# The substitution energy and distance to the site's neighbours of tin-doped crystals

The table below lists the substitution energy and distance to the site's neighbours of 9 tin-doped crystals, calculated with PBEsol in VASP.

| crystal | crystal structure | defect | substitution energy (eV) | mean distance to neighbours (Å) |
|---|---|---|---|---|
| TiN | rock salt | Sn-doped, cell of 32 atoms | 6.587 | 2.144 |
| Nb2InC | P6_3/mmc | Sn-doped, cell of 32 atoms | -0.075 | 3.076 |
| Ti4CN | Cmmm | Sn-doped, cell of 24 atoms | 3.221 | 2.321 |
| Sb2Se3 | – | Sn-doped, sheet, cell of 35 atoms | -0.086 | 2.875 |
| Zn3P2 | Ia-3 | Sn-doped, cell of 40 atoms | 1.559 | 2.628 |
| GaBSb2 | R3m | Sn-doped, cell of 28 atoms | -0.264 | 2.434 |
| AlGaPN | P3m1 | Sn-doped, cell of 36 atoms | 2.204 | 2.152 |
| Ti3Sb | Pm-3n | Sn-doped, cell of 32 atoms | 0.340 | 2.898 |
| Ti3TaSi4 | Pmmm | Sn-doped, cell of 32 atoms | 1.671 | 2.864 |

The table shows a tendency for the distance to the site's neighbours to be smaller in crystals whose substitution energy is higher. The comparison of Sn-doped Ti3Sb with Sn-doped GaBSb2 departs from the trend: the substitution energy is 0.340 eV for Sn-doped Ti3Sb and -0.264 eV for Sn-doped GaBSb2, but the distance to the site's neighbours is 2.898 Å and 2.434 Å, so Sn-doped Ti3Sb has the larger value. Among these crystals, Sn-doped Nb2InC has the largest distance to the site's neighbours, at 3.076 Å, and Sn-doped TiN the smallest, at 2.144 Å.